# Fermi velocity, mean nearest-neighbour distance and lattice parameter c across a set of crystals of space group P3m1 that contain tin

The table lists the Fermi velocity, mean nearest-neighbour distance and lattice parameter c of 7 crystals of space group P3m1 that contain tin, all calculated with LDA in SIESTA.

<table>
<tr><th>crystal</th><th>mean Fermi velocity (×10⁵ m/s)</th><th>mean nearest-neighbour distance (Å)</th><th>c (Å)</th></tr>
<tr><td>SnTeSe</td><td>7.617</td><td>2.89</td><td>5.437</td></tr>
<tr><td>GeSn2C</td><td>4.090</td><td>2.32</td><td>6.603</td></tr>
<tr><td>VGeSnC</td><td>4.998</td><td>2.17</td><td>8.281</td></tr>
<tr><td>HfSnSO</td><td>3.597</td><td>2.46</td><td>7.641</td></tr>
<tr><td>SiGeSn2</td><td>4.509</td><td>2.57</td><td>7.117</td></tr>
<tr><td>NiCuSn</td><td>5.846</td><td>2.47</td><td>5.710</td></tr>
<tr><td>InNiSn</td><td>7.043</td><td>2.57</td><td>6.108</td></tr>
</table>

In general, a larger lattice parameter c goes with a lower Fermi velocity in this table. Compare VGeSnC and GeSn2C. Although the lattice parameter c of VGeSnC is larger (8.281 Å against 6.603 Å), its Fermi velocity (4.998 ×10⁵ m/s) is higher than the 4.090 ×10⁵ m/s of GeSn2C. On average, the Fermi velocity is 4.532 ×10⁵ m/s for the 3 crystals that contain germanium and 6.026 ×10⁵ m/s for the rest. Among these crystals, SnTeSe has the highest Fermi velocity, at 7.617 ×10⁵ m/s, while HfSnSO has the lowest, at 3.597 ×10⁵ m/s.